Films with (11-20) faces: electron affinity, minimum direct gap and ionisation energy

For 9 films with (11-20) faces, electron affinity, minimum direct gap and ionisation energy were computed. The method was PBEsol, and the program was Quantum ESPRESSO 7.5. The table shows the results.

```
crystal,crystal structure,film,electron affinity (eV),minimum direct gap (eV),ionisation energy (eV)
La2ZnNiO6(11-20),R-3,5.5 Å,5.72,0.355,6.0
AlGa4P5(11-20),R3m,5.8 Å,5.13,0.504,5.5
InAlN2(11-20),R3m,4.9 Å,4.45,0.649,5.0
ZnCdO2(11-20),P3m1,6.8 Å,4.97,0.908,5.9
Pb2SeS(11-20),P3m1,10.1 Å,3.04,1.399,4.4
AlB3N4(11-20),P3m1,4.0 Å,3.62,1.801,5.3
MgZn3CdSe5(11-20),R3m,8.2 Å,3.92,1.934,5.9
SiGe3(11-20),P3m1,"5.9 Å, H-capped",3.08,2.222,5.0
ScZnAlO4(11-20),R3m,6.5 Å,2.79,2.640,5.4
```

The ionisation energy is highest for La2ZnNiO6(11-20) (6.0 eV) and lowest for Pb2SeS(11-20) (4.4 eV). A larger electron affinity mostly goes with a higher ionisation energy. InAlN2(11-20) does not follow this. Its electron affinity is larger than that of ScZnAlO4(11-20), 4.45 eV against 2.79 eV. Yet its ionisation energy is lower: 5.0 eV against 5.4 eV.